For 9 crystals that contain oxygen I computed the minimum direct gap and effective hole mass with r2SCAN in VASP, and the results are collected in the table below. These calculations start from structures that had already been relaxed with PBE. The mean atomic mass does not depend on the calculations at all, as it is fixed by the formula.

\begin{tabular}{lrrrr}
\hline
crystal & structure & minimum direct gap (eV) & mean atomic mass (u) & hole mass (mₑ) \\
\hline
BaZrAl2O6 & Imm2 & 3.8 & 38 & 1.305 \\
LaAl2BiO6 & R3 & 3.7 & 50 & 2.485 \\
BaHfAl2O6 & P4/mmm & 2.9 & 47 & 2.071 \\
ZrHfPb2O6 & P4mm & 2.9 & 78 & 0.626 \\
Hf2GeSnO8 & Cmm2 & 2.9 & 56 & 1.833 \\
YNbO4 & P-4m2 & 2.5 & 41 & 1.449 \\
TaAg2SbO6 & R-3 & 2.1 & 61 & 1.964 \\
TiGe3O8 & Immm & 2.1 & 33 & 1.526 \\
Na2PtO3 & Fddd & 1.8 & 48 & 1.931 \\
\hline
\end{tabular}

Sorting by effective hole mass tells little about the minimum direct gap here, as the two do not appear to be related. Looking at the minimum direct gap, the extremes are BaZrAl2O6 at 3.8 eV and Na2PtO3 at 1.8 eV. The 3 crystals that contain aluminium have a mean minimum direct gap of 3.5 eV, against 2.4 eV for the rest.